PBEsol calculations in GPAW supply the mean nearest-neighbour distance, density of states near the Fermi level and work function for the 9 sheets that contain tantalum of this table.

```
crystal     mean nearest-neighbour distance (Å)  DOS within 0.2 eV of the Fermi level (states/eV per atom)  work function (eV)
TiTaS4                                   2.4401                                                        0.7               6.036
TaWS4                                    2.4155                                                        0.4               5.875
TaMo3S8                                  2.3976                                                        0.3               5.850
TaCrS4                                   2.3718                                                        0.5               5.593
TaMo3Se8                                 2.5255                                                        0.5               5.379
TaNbTe2Se2                               2.6514                                                        0.9               5.172
TaCrSe4                                  2.4958                                                        0.4               5.059
TaNbTe4                                  2.7709                                                        1.0               5.035
HfTaSe4                                  2.6033                                                        0.4               4.865
```

The mean nearest-neighbour distance mostly falls as the work function rises across the table. TiTaS4 has a larger work function than TaCrS4 (6.036 eV against 5.593 eV). Its mean nearest-neighbour distance, at 2.4401 Å, is nevertheless larger than the 2.3718 Å of TaCrS4. The largest mean nearest-neighbour distance is found for TaNbTe4 and the smallest for TaCrS4, with 2.7709 Å and 2.3718 Å.